Films that contain barium: ionisation energy, minimum direct gap and surface energy

Calculated values (PBE, SIESTA 5.4.2) of the ionisation energy, minimum direct gap and surface energy for 8 films that contain barium follow.

```json
[
  {"crystal": "Ba2CuO3(010)", "crystal structure": "Immm", "film": "8.2 Å", "ionisation energy (eV)": 2.82, "minimum direct gap (eV)": 0.5, "surface energy (J/m²)": 0.7},
  {"crystal": "BaCd2As2(10-11)", "crystal structure": "P-3m1", "film": "10.6 Å", "ionisation energy (eV)": 3.51, "minimum direct gap (eV)": 0.7, "surface energy (J/m²)": 0.4},
  {"crystal": "BaSnO2(010)", "crystal structure": "P2_1/c", "film": "16.4 Å", "ionisation energy (eV)": 3.11, "minimum direct gap (eV)": 2.0, "surface energy (J/m²)": 0.3},
  {"crystal": "BaSiN2(001)", "crystal structure": "Cmce", "film": "11.5 Å", "ionisation energy (eV)": 2.75, "minimum direct gap (eV)": 2.3, "surface energy (J/m²)": 1.3},
  {"crystal": "Ba2SnO4(001)", "crystal structure": "I4/mmm", "film": "13.3 Å", "ionisation energy (eV)": 3.27, "minimum direct gap (eV)": 2.3, "surface energy (J/m²)": 0.6},
  {"crystal": "BaTa2O6(100)", "crystal structure": "Pbam", "film": "12.2 Å", "ionisation energy (eV)": 5.57, "minimum direct gap (eV)": 3.3, "surface energy (J/m²)": 0.8},
  {"crystal": "BaHCl(100)", "crystal structure": "P4/nmm", "film": "6.6 Å", "ionisation energy (eV)": 4.31, "minimum direct gap (eV)": 4.1, "surface energy (J/m²)": 0.5},
  {"crystal": "BaWO4(110)", "crystal structure": "I4_1/amd", "film": "8.5 Å", "ionisation energy (eV)": 6.62, "minimum direct gap (eV)": 4.2, "surface energy (J/m²)": 0.5}
]
```

The tendency is clear but not strict: a higher ionisation energy usually means a larger minimum direct gap. Compare BaCd2As2(10-11) with BaSiN2(001): ionisation energy 3.51 eV against 2.75 eV, minimum direct gap 0.7 eV against 2.3 eV. The ionisation energy of BaCd2As2(10-11) is higher, yet its minimum direct gap is smaller. The largest minimum direct gap in the table belongs to BaWO4(110) (4.2 eV), the smallest to Ba2CuO3(010) (0.5 eV).